# Crystals of three elements: calculated volume per atom, bulk modulus and longitudinal speed of sound

We collect here the volume per atom, bulk modulus and longitudinal speed of sound of 10 crystals of three elements. Each value was computed with PET-OMat-S using UPET 0.3.1.

| crystal | structure | volume per atom (Å³) | bulk modulus (GPa) | longitudinal speed of sound (km/s) |
|---|---|---|---|---|
| HfNiPb | half-Heusler | 19.9 | 118.7 | 4.1 |
| Hf5NbN6 | C2/m | 11.6 | 260.1 | 5.8 |
| Fe4Te3S5 | R3 | 15.8 | 127.7 | 6.0 |
| Pt6Si3Ge | C2/m | 15.6 | 190.4 | 4.4 |
| LaPdPt4 | Cmmm | 18.9 | 162.5 | 4.1 |
| MnCoB2 | P2_1/m | 8.0 | 257.7 | 8.1 |
| FeNiAs4 | R-3m | 16.2 | 126.7 | 4.9 |
| NbSi2C3 | I-4m2 | 11.8 | 191.0 | 8.0 |
| Al3Co4Ge | Pmmm | 11.7 | 170.2 | 6.1 |
| Sc3Al2N5 | Immm | 10.3 | 209.7 | 10.0 |

HfNiPb shows the largest volume per atom in the table, with 19.9 Å³. MnCoB2 lies at the other end, with 8.0 Å³. Crystals with a higher bulk modulus tend to have a smaller volume per atom. One exception concerns Hf5NbN6 and MnCoB2. Of the two, Hf5NbN6 has the higher bulk modulus, at 260.1 GPa compared with 257.7 GPa. Its volume per atom of 11.6 Å³ is nevertheless larger than the 8.0 Å³ found for MnCoB2.